# Computed effective hole mass and minimum direct gap of crystals of two elements

The table lists the effective hole mass and minimum direct gap of 6 crystals of two elements, calculated with WC in FLEUR. The geometries used here come from an earlier relaxation with PBEsol. The column for mean atomic mass reflects only the formula of each crystal, not any calculated property.

```
crystal,hole mass (mₑ),minimum direct gap (eV),mean atomic mass (u)
TiO2 (P4_2/mnm),3.02,1.84,26.6
InF3 (R-3c),3.02,4.32,43.0
IrF3 (R-3c),2.14,1.26,62.3
Hf3N4 (I-43d),0.60,1.03,84.5
PbTe (P6_3/mmc),0.19,1.03,167.4
CsAu (CsCl type),0.15,1.38,164.9
```

Where the mean atomic mass is higher, the effective hole mass is usually smaller. PbTe has a higher mean atomic mass than CsAu (167.4 u against 164.9 u), yet its effective hole mass is larger, at 0.19 mₑ against 0.15 mₑ.